Below you'll find the distance to the site's neighbours, change in volume per atom and substitution energy of 8 point defects in crystals that contain selenium. Everything was calculated in Quantum ESPRESSO at the rev-vdW-DF2 level.

```
crystal,crystal structure,defect,mean distance to neighbours (Å),change in volume (%),substitution energy (eV)
CrWSe2S2,P3m1,"As-doped, cell of 24 atoms",2.45,-0.094,1.491
Mo4Se7S,Pm,"Cl-doped, cell of 24 atoms",2.53,-0.888,0.622
NbWMo2Se8,Pmm2,"As-doped, cell of 24 atoms",2.59,-0.218,1.596
MoTeSe,P-6m2,"Nb-doped, cell of 24 atoms",2.60,0.337,-0.911
NbMoTe2Se2,P3m1,"V-doped, cell of 24 atoms",2.61,-0.113,-0.035
Al8Se7S,Pm,"Sb-doped, cell of 32 atoms",2.64,0.911,2.624
ZrWTe3Se,P3m1,"Nb-doped, cell of 24 atoms",2.72,-1.610,1.119
GeSb2Te2Se2,R3m,"Cd-doped, cell of 28 atoms",2.87,-1.266,-0.463
```

The highest substitution energy in the table belongs to Sb-doped Al8Se7S, at 2.624 eV, and the lowest to Nb-doped MoTeSe, at -0.911 eV. If you try to line up change in volume per atom against substitution energy here, no pattern really shows up. The 4 crystals that contain tellurium have a mean substitution energy of -0.073 eV, the rest 1.583 eV. A note on the defects: they are neutral, and the energies assume atoms are exchanged with the pure elements.